Computed volume per atom and Poisson's ratio of crystals that contain nitrogen

The following volume per atom and Poisson's ratio of 9 crystals that contain nitrogen were calculated with tblite at the GFN1-xTB level. The mean atomic mass is not a calculated result but follows from the formula.

```
crystal     structure  volume per atom (Å³)  mean atomic mass (u)  Poisson's ratio
B6PN5              R3                 6.879                    14             0.17
TiGa3N4         Pm-3m                 9.959                    39             0.24
B3PN2             R32                11.977                    15             0.24
Ti4C3N          Pm-3m                 9.665                    30             0.28
Al5P4N            R3m                19.812                    27             0.29
Ti5CN4           C2/m                 9.324                    31             0.30
ZrTi5C2N2          C2                11.565                    38             0.33
Ga2In2AsN3         Pm                16.957                    61             0.34
YGa3In2N6        P31m                12.998                    51             0.38
```

- Among these crystals, the highest Poisson's ratio belongs to YGa3In2N6 and the lowest Poisson's ratio to B6PN5.
- A higher Poisson's ratio generally goes with a higher mean atomic mass across these crystals.
- The tendency does not hold for Al5P4N and TiGa3N4. With a higher Poisson's ratio (0.29 against 0.24), Al5P4N still has a lower mean atomic mass (27 u against 39 u).
- For the 3 crystals that contain phosphorus, the mean Poisson's ratio comes to 0.23, while the other crystals give 0.31.